**Computed longitudinal speed of sound and shear modulus across crystals that contain gold**

We calculate longitudinal speed of sound and shear modulus for 10 crystals that contain gold with PBE, using the unnamed code, and list them below.

```
crystal             longitudinal speed of sound (km/s)  shear modulus (GPa)
K2Au2GeSe4 (Fddd)                                  2.1                    7
InAu7O4 (C2/m)                                     2.6                    5
InAuSb2 (R3m)                                      2.7                    4
AgAu7 (Fm-3m)                                      3.1                   26
CoAu3 (Cu3Au type)                                 3.1                   17
Au3Pd (Cu3Au type)                                 3.2                   23
AuPtSn2 (P-3m1)                                    3.3                   25
AuPd (P4/mmm)                                      3.7                   41
Ti6AgAu (Fm-3m)                                    4.5                   19
ScGaAu2O4 (P-3m1)                                  4.8                   47
```

A higher shear modulus mostly goes with a higher longitudinal speed of sound. Exceptions exist, among them AgAu7 and Ti6AgAu. The shear modulus of AgAu7 is higher (26 GPa versus 19 GPa), while its longitudinal speed of sound is lower (3.1 km/s versus 4.5 km/s). The highest shear modulus belongs to ScGaAu2O4 (47 GPa), the lowest to InAuSb2 (4 GPa).